# Calculated minimum direct gap, mean nearest-neighbour distance and formation energy of crystals that contain zirconium

Below are 12 crystals that contain zirconium with their minimum direct gap, mean nearest-neighbour distance and formation energy. The values come from PBE calculations run in VASP 6.6.1.

| crystal | minimum direct gap (eV) | mean nearest-neighbour distance (Å) | formation energy (eV/atom) |
|---|---|---|---|
| ZrSi3O8 (C222) | 4.49 | 1.818 | -2.6371 |
| ZrSiO4 (I4_1/a) | 4.26 | 1.748 | -3.0682 |
| ZrTiSi2O8 (P1) | 4.19 | 1.686 | -2.9758 |
| Sr2ZrHfO6 (C2/m) | 3.89 | 2.179 | -3.3597 |
| ZrTi2Pb3O9 (Cmm2) | 2.90 | 2.022 | -2.3920 |
| SrZrTiPbO6 (Pmm2) | 2.77 | 2.068 | -2.8151 |
| SrZrTiSnO6 (F-43m) | 2.47 | 2.160 | -2.7506 |
| LiZr2AlO6 (Pmm2) | 2.45 | 1.986 | -2.8337 |
| ZrTi2GeO8 (I-4m2) | 1.71 | 1.847 | -2.5334 |
| ZrTi2O6 (Immm) | 1.50 | 2.088 | -2.9500 |
| ZrHfGe2Se8 (P2) | 0.62 | 2.475 | -0.6125 |
| ZrSi2Ge3 (P3m1) | 0.43 | 2.465 | 0.1831 |

Among these crystals, ZrHfGe2Se8 has the largest mean nearest-neighbour distance (2.475 Å) and ZrTiSi2O8 the smallest mean nearest-neighbour distance (1.686 Å). The mean nearest-neighbour distance mostly runs against the minimum direct gap. A larger minimum direct gap usually comes with a smaller mean nearest-neighbour distance. Sr2ZrHfO6 and ZrTi2GeO8 go against this. Although Sr2ZrHfO6 has the larger minimum direct gap of the two (3.89 eV and 1.71 eV), its mean nearest-neighbour distance of 2.179 Å is larger than the 1.847 Å of ZrTi2GeO8.